## Table of calculated maximum zone-centre phonon frequency without LO shift, mean nearest-neighbour distance, elastic constant C44 and transverse speed of sound for crystals of space group Pm-3m

The table below lists the maximum zone-centre phonon frequency without LO shift, mean nearest-neighbour distance, elastic constant C44 and transverse speed of sound of 20 crystals of space group Pm-3m, calculated with MACE-MPA-0 in MACE.

| crystal | max. phonon at Γ, no LO shift (cm⁻¹) | mean nearest-neighbour distance (Å) | C44 (GPa) | transverse speed of sound (km/s) |
|---|---|---|---|---|
| Ba3GaO | 115.6 | 2.9616 | 16.8 | 1.841 |
| Ba3GeO | 160.3 | 2.9218 | 18.6 | 2.039 |
| Ba3PbS4 | 170.1 | 3.1744 | 19.2 | 2.268 |
| La3ScN | 187.3 | 2.7963 | 36.5 | 2.287 |
| La3InO | 242.8 | 2.7418 | 36.1 | 2.305 |
| HfIn3N4 | 399.7 | 2.3457 | 80.2 | 2.739 |
| Y3InO | 315.9 | 2.6112 | 49.4 | 2.808 |
| Hf3InN4 | 389.6 | 2.2861 | 87.7 | 2.916 |
| Sc3BBi | 356.0 | 2.5332 | 48.3 | 2.951 |
| Y3InN | 300.4 | 2.6187 | 64.4 | 3.163 |
| Ca3GaO | 263.7 | 2.6034 | 44.5 | 3.166 |
| MgNi3C | 503.3 | 2.0633 | 52.3 | 3.290 |
| Sc3InO | 361.5 | 2.4244 | 73.6 | 3.513 |
| Ti3InC | 390.7 | 2.2889 | 84.7 | 3.589 |
| Zr3HfN4 | 451.7 | 2.2951 | 99.0 | 3.785 |
| Hf3TiC4 | 606.0 | 2.2976 | 187.0 | 4.275 |
| Ti3InN4 | 571.5 | 2.1928 | 113.2 | 4.510 |
| CaB6 | 1257.1 | 1.8549 | 26.3 | 4.779 |
| BaB6 | 1110.2 | 1.9353 | 106.0 | 5.287 |
| Ti3TaC4 | 598.7 | 2.1847 | 195.4 | 5.446 |

At the two ends of the range in mean nearest-neighbour distance are CaB6, with 1.8549 Å, and Ba3PbS4, with 3.1744 Å. Across the table, the maximum zone-centre phonon frequency without LO shift tends to decrease as the mean nearest-neighbour distance increases, though not in every case.

One departure from the trend concerns Hf3TiC4 and Hf3InN4. With a mean nearest-neighbour distance of 2.2976 Å, Hf3TiC4 lies above Hf3InN4 at 2.2861 Å, but its maximum zone-centre phonon frequency without LO shift, 606.0 cm⁻¹, is higher than that of Hf3InN4, 389.6 cm⁻¹. The sequence Sc3InO 2.4244 Å, Y3InO 2.6112 Å, La3InO 2.7418 Å replaces one element by the next heavier member of its group, and the mean nearest-neighbour distance increases at every step.